Using VASP 6.6.1 with PBE, I calculated the formation energy, density of states near the Fermi level and degree of spin polarisation near the Fermi level of 12 crystals of space group I-4m2 that contain silicon, and these are the values. Unlike the other columns, the mean atomic mass follows directly from the formula.

| crystal | formation energy (eV/atom) | mean atomic mass (u) | DOS within 0.2 eV of the Fermi level (states/eV per atom) | degree of spin polarisation (%) |
|---|---|---|---|---|
| GdPdRuSi2 | −0.8961 | 84.2 | 0.497 | 4.47 |
| GdNiRuSi2 | −0.8447 | 74.6 | 0.525 | 1.16 |
| ErNiRuSi2 | −0.8270 | 76.6 | 1.063 | 58.96 |
| ErFeNiSi2 | −0.6846 | 67.6 | 2.137 | 73.49 |
| LuMnCoSi2 | −0.6842 | 69.0 | 0.956 | 57.44 |
| ErNiCuSi2 | −0.6785 | 69.1 | 1.107 | 59.86 |
| ZrTiCoSi2 | −0.6092 | 50.8 | 0.869 | 39.33 |
| HfTiCoSi2 | −0.5473 | 68.3 | 0.797 | 36.33 |
| HfVNiSi2 | −0.4975 | 68.9 | 0.935 | 7.93 |
| ZrTaCoSi2 | −0.4486 | 77.5 | 0.669 | 3.03 |
| TiNbCoSi2 | −0.3361 | 51.2 | 0.980 | 8.12 |
| TiVCoSi2 | −0.1440 | 42.8 | 1.082 | 32.12 |

The degree of spin polarisation near the Fermi level ranges from 1.16 % for GdNiRuSi2 to 73.49 % for ErFeNiSi2. Broadly, the degree of spin polarisation near the Fermi level rises with the density of states near the Fermi level across the table, though not in every case. TiNbCoSi2 and ZrTiCoSi2 go against this. TiNbCoSi2 has the higher density of states near the Fermi level of the two (0.980 states/eV per atom against 0.869 states/eV per atom), but its degree of spin polarisation near the Fermi level of 8.12 % is lower than the 39.33 % of ZrTiCoSi2. TiVCoSi2 and LuMnCoSi2 are a further exception: TiVCoSi2 has the higher density of states near the Fermi level (1.082 states/eV per atom against 0.956 states/eV per atom), yet its degree of spin polarisation near the Fermi level is lower than that of LuMnCoSi2 (32.12 % against 57.44 %). Taking the 3 crystals that contain erbium separately, I get a mean degree of spin polarisation near the Fermi level of 64.10 %. The other crystals average 21.10 %.